VASP was used to calculate the density and volume per atom of 10 crystals of space group P6_3/mmc with PBE, and the results were entered in the table. The mean atomic mass came from the formula alone and needed no calculation.

| crystal | density (g/cm³) | volume per atom (Å³) | mean atomic mass (u) |
|---|---|---|---|
| Sr3Ru | 3.8 | 39.32 | 91.0 |
| ScTe | 5.6 | 25.56 | 86.3 |
| Ga2Se | 5.5 | 22.15 | 72.8 |
| Sc3Ta | 5.9 | 22.10 | 79.0 |
| TiAs3 | 6.0 | 18.98 | 68.2 |
| Al3As | 3.7 | 17.55 | 39.0 |
| Hf3N | 13.1 | 17.48 | 137.4 |
| Co2Te | 8.2 | 16.51 | 81.8 |
| Rh4Ir | 14.1 | 14.21 | 120.8 |
| LiBe3 | 1.5 | 9.27 | 8.5 |

- The crystals with the higher density generally also had the higher mean atomic mass.
- Not every crystal followed this tendency. TiAs3, with a density of 6.0 g/cm³, had a higher density than Sr3Ru (3.8 g/cm³), yet its mean atomic mass of 68.2 u was lower than the 91.0 u of Sr3Ru.
- Although its atoms were heavier, Sr3Ru was less dense than TiAs3, because its volume per atom was larger: 39.32 Å³ against 18.98 Å³.
- The density ranged from 1.5 g/cm³ for LiBe3 to 14.1 g/cm³ for Rh4Ir.